## Calculated mean nearest-neighbour distance, density and band gap of crystals that contain cadmium

For 16 crystals that contain cadmium, I calculated the mean nearest-neighbour distance, density and band gap with HSE06, using the unnamed plane-wave code. The values are collected below. The mean atomic mass requires no calculation beyond the formula itself.

```
crystal        structure  mean nearest-neighbour distance (Å)  density (g/cm³)  band gap (eV)  mean atomic mass (u)
CdPt3         Cu3Au type                                2.828           18.117            0.0                174.41
CdCu2SnTe4          Aem2                                2.627            5.876            0.0                108.58
Cd8Cu3Pt           Pm-3m                                2.735            8.435            0.0                107.08
Mg4Cd5HgTe10        C222                                2.815            5.112            1.9                106.79
Mn3Cd2Re3Ge4        Cmmm                                2.599            9.543            0.0                103.23
ZnCd2Se3      I2_12_12_1                                2.593            6.086            1.0                 87.85
Cd2SeS             I-42d                                2.580            5.130            1.7                 83.96
Zn2CdSe3      I2_12_12_1                                2.534            5.936            1.2                 80.01
TaCd2N3             C2/m                                2.175            9.909            2.2                 74.63
MgCdSe2            P-3m1                                2.789            5.581            1.6                 73.66
CdGeAsP       I2_12_12_1                                2.430            5.061            1.1                 72.73
Mg2ZnCdSe4         I-42m                                2.525            4.307            2.6                 67.79
SrCd3O4            Pm-3m                                2.410            7.250            1.0                 61.11
SrCd2O3             Cmmm                                2.225            6.107            0.9                 60.07
Cd2Si2AsP3            C2                                2.345            4.256            1.9                 56.10
Mg2CdSeS2         Cmc2_1                                2.489            3.410            3.4                 50.69
```

The mean atomic mass and the mean nearest-neighbour distance broadly rise together. Crystals with a higher mean atomic mass mostly also have a larger mean nearest-neighbour distance. One departure from the trend: TaCd2N3 has a higher mean atomic mass than Mg2CdSeS2 (74.63 u versus 50.69 u), while its mean nearest-neighbour distance is smaller (2.175 Å versus 2.489 Å).